Gathered in the table are 12 crystals that contain aluminium, together with their minimum direct gaps as calculated with VASP using G0W0@PBE. Before these calculations, all structures were relaxed using PBEsol. The mean atomic mass given in the table is not a calculated result but follows directly from the chemical formula.

| crystal | structure | mean atomic mass (u) | minimum direct gap (eV) |
|---|---|---|---|
| Al3GaSb4 | P-43m | 79.7 | 1.28 |
| Al2InSbAs2 | I-4m2 | 73.4 | 1.38 |
| Al2InAs2P | P3m1 | 58.3 | 1.70 |
| Al2Se3 | Cc | 58.2 | 3.18 |
| AlAgS2 | P3m1 | 49.7 | 2.91 |
| TaAlO4 | P-4m2 | 45.3 | 4.55 |
| Al2GaInN4 | Pm | 36.8 | 2.81 |
| ScAl2Ga3N6 | P31m | 32.7 | 3.95 |
| AlGaO3 | P2_1 | 28.9 | 5.98 |
| ScAlN2 | C2/m | 25.0 | 2.99 |
| ScAl3N4 | P-43m | 22.7 | 4.81 |
| Al2O3 | Cmc2_1 | 20.4 | 7.09 |

Al3GaSb4 has the smallest minimum direct gap in the table, 1.28 eV, whereas that of Al2O3, 7.09 eV, is the largest. On the whole, the mean atomic mass and the minimum direct gap move in opposite directions: where the mean atomic mass is higher, the minimum direct gap is usually smaller. A counterexample is provided by Al2Se3, whose mean atomic mass is higher than that of Al2GaInN4 (58.2 u against 36.8 u) while its minimum direct gap is larger (3.18 eV against 2.81 eV). For the 3 crystals that contain oxygen, the mean minimum direct gap comes to 5.87 eV, and for the remaining crystals to 2.78 eV.